Calculated maximum zone-centre phonon frequency without LO shift, elastic constant C44 and elastic constant C12 of crystals that contain oxygen

This table reports calculated maximum zone-centre phonon frequency without LO shift, elastic constant C44 and elastic constant C12 for 11 crystals that contain oxygen. The calculations were made with SCAN in VASP 6.6.1.

| crystal | max. phonon at Γ, no LO shift (cm⁻¹) | C44 (GPa) | C12 (GPa) |
|---|---|---|---|
| SrZrAl2O6 (P4/mmm) | 835.13 | 163.09 | 146.33 |
| CaZrAl2O6 (P4/mmm) | 844.97 | 155.32 | 127.89 |
| ZrAl2PbO6 (P4/mmm) | 825.92 | 151.68 | 157.09 |
| Ba2ZrSnO6 (P4/mmm) | 707.63 | 98.84 | 90.37 |
| MgZrAl2O6 (P4/mmm) | 893.80 | 94.00 | 112.72 |
| Ba2TiPbO6 (Fm-3m) | 752.64 | 88.54 | 90.21 |
| MgTiO3 (cubic perovskite) | 652.62 | 81.07 | 113.85 |
| YAlO3 (R32) | 721.38 | 80.76 | 157.34 |
| SrZrO3 (cubic perovskite) | 584.56 | 78.79 | 78.43 |
| Ba2ZrPbO6 (P4/mmm) | 706.93 | 77.72 | 78.29 |
| ZnO (zinc blende) | 379.75 | 73.36 | 135.55 |

As a tendency, the elastic constant C44 and the maximum zone-centre phonon frequency without LO shift rise together: the crystals whose elastic constant C44 is higher are mostly those whose maximum zone-centre phonon frequency without LO shift is higher. Compared with MgZrAl2O6, SrZrAl2O6 has a higher elastic constant C44, 163.09 GPa against 94.00 GPa. Its maximum zone-centre phonon frequency without LO shift, however, is lower: 835.13 cm⁻¹ for SrZrAl2O6 and 893.80 cm⁻¹ for MgZrAl2O6.

The maximum zone-centre phonon frequency without LO shift decreases steadily along MgZrAl2O6 893.80 cm⁻¹, CaZrAl2O6 844.97 cm⁻¹, SrZrAl2O6 835.13 cm⁻¹, where only one element changes, descending one group. At 893.80 cm⁻¹, the maximum zone-centre phonon frequency without LO shift of MgZrAl2O6 is the highest in the set. The lowest maximum zone-centre phonon frequency without LO shift belongs to ZnO, with 379.75 cm⁻¹.